**Calculated work function, surface energy and mean nearest-neighbour distance of films that contain gallium**

Here we have 12 films that contain gallium. For each one, the work function, surface energy and mean nearest-neighbour distance were calculated with PBEsol in GPAW.

| crystal | crystal structure | film | work function (eV) | surface energy (J/m²) | mean nearest-neighbour distance (Å) |
|---|---|---|---|---|---|
| HfGaCo(10-10) | P-62m | 17.9 Å | 4.18 | 2.4 | 2.514 |
| CeGa2Pd2(100) | P4/nmm | 8.4 Å | 4.05 | 1.3 | 2.598 |
| LaGa3Cu(100) | I4mm | 4.2 Å | 4.08 | 1.2 | 2.609 |
| AlGa(100) | C2/m | 18.9 Å | 4.16 | 0.7 | 2.832 |
| KGa2In2(100) | I4/mmm | 9.2 Å | 3.59 | 0.6 | 2.849 |
| TiGaNi(10-10) | P-62m | 17.4 Å | 4.33 | 2.4 | 2.463 |
| Al2Ga(100) | C2/m | 21.1 Å | 4.13 | 0.8 | 2.828 |
| LiGa3(111) | Cu3Au type | 7.0 Å | 4.02 | 0.6 | 2.839 |
| TiMnGa2(110) | Pmmm | 8.8 Å | 4.46 | 1.5 | 2.613 |
| Li2GaAu(110) | F-43m | 4.4 Å | 3.21 | 0.8 | 2.575 |
| SrAl2Ga2(010) | C2/m | 8.8 Å | 3.82 | 0.9 | 2.766 |
| Li2GaPt(110) | F-43m | 6.3 Å | 3.74 | 1.1 | 2.520 |

KGa2In2(100) has the largest mean nearest-neighbour distance here, 2.849 Å. TiGaNi(10-10) has the smallest, 2.463 Å. Put the surface energy next to the mean nearest-neighbour distance. Where the surface energy is higher, the mean nearest-neighbour distance is mostly smaller. Not every pair follows this. For TiMnGa2(110), the surface energy is 1.5 J/m², above the 0.8 J/m² of Li2GaAu(110). But the mean nearest-neighbour distance of TiMnGa2(110) is 2.613 Å, which is larger than the 2.575 Å of Li2GaAu(110).